Calculated net spin moment per atom and band gap on the k-point mesh of crystals that contain nickel

Calculations with r2SCAN in VASP 6.6.1 gave the net spin moment per atom and band gap on the k-point mesh of the 8 crystals that contain nickel in this table. All crystal structures had first been relaxed with PBE+U. Gaps under 0.1 eV are given as zero. The mean atomic mass follows directly from the formula and is not a calculated value. Calculations of this kind do not establish that all these crystals can be made, and some are known only on paper.

```
crystal      structure  mean atomic mass (u)  net moment per atom (μB)  gap on the k-point mesh (eV)
K2ZnNiF6        P4/mmm                 31.63                      0.00                           3.3
Cs2MgNiF6       P4/mmm                 46.28                      0.00                           3.1
La4Fe2NiO10     I4/mmm                 52.12                      0.46                           0.0
Cr3NiAg2O8        R-3m                 39.89                      0.57                           0.0
BaNi2B2O6       I4/mcm                 33.85                      0.00                           0.9
Ca2MnNiO5         Ima2                 30.42                      0.11                           0.0
BaNiF4          Cmc2_1                 45.34                      0.00                           3.2
CsNi4F13           I-4                 34.15                      0.00                           1.4
```

Split the table: 4 crystals contain oxygen, with a mean band gap on the k-point mesh of 0.2 eV. The others average 2.8 eV. Crystals with a larger band gap on the k-point mesh mostly have a smaller net spin moment per atom.